Calculated lattice parameter a and formation energy of crystals with the cubic perovskite structure that contain oxygen

We calculated the lattice parameter a and formation energy for 9 crystals with the cubic perovskite structure that contain oxygen with PBEsol in ABINIT 10.8.3, and the results are listed below. The mean atomic mass in the table is not a result of the calculations. It follows directly from the chemical formula.

```
crystal	mean atomic mass (u)	a (Å)	formation energy (eV/atom)
BaPbO3	78.51	4.30	-1.71
ZrGeO3	42.37	4.09	-2.09
NaWO3	50.97	3.87	-2.19
YGaO3	41.33	3.79	-2.54
MgTiO3	24.03	3.80	-2.61
NaTaO3	50.39	3.95	-2.71
CaTiO3	27.19	3.84	-3.20
BaTiO3	46.64	3.97	-3.21
SrTiO3	36.70	3.89	-3.27
```

- The lattice parameter a runs from 3.79 Å for YGaO3 up to 4.30 Å for BaPbO3.
- Crystals with a larger lattice parameter a mostly have a higher mean atomic mass as well.
- The trend is not followed by ZrGeO3 and NaWO3. The lattice parameter a of ZrGeO3 is larger (4.09 Å, against 3.87 Å for NaWO3), while the mean atomic mass of ZrGeO3, at 42.37 u, is lower than the 50.97 u of NaWO3.
- A further exception shows up when we compare CaTiO3 with YGaO3. Even though CaTiO3 has the larger lattice parameter a of the two (3.84 Å versus 3.79 Å), the mean atomic mass of CaTiO3 is lower, with 27.19 u while YGaO3 reaches 41.33 u.
- Look at the series MgTiO3 3.80 Å, CaTiO3 3.84 Å, SrTiO3 3.89 Å, BaTiO3 3.97 Å. Only one element is swapped, each time for the next one down its group, and the lattice parameter a goes up every time.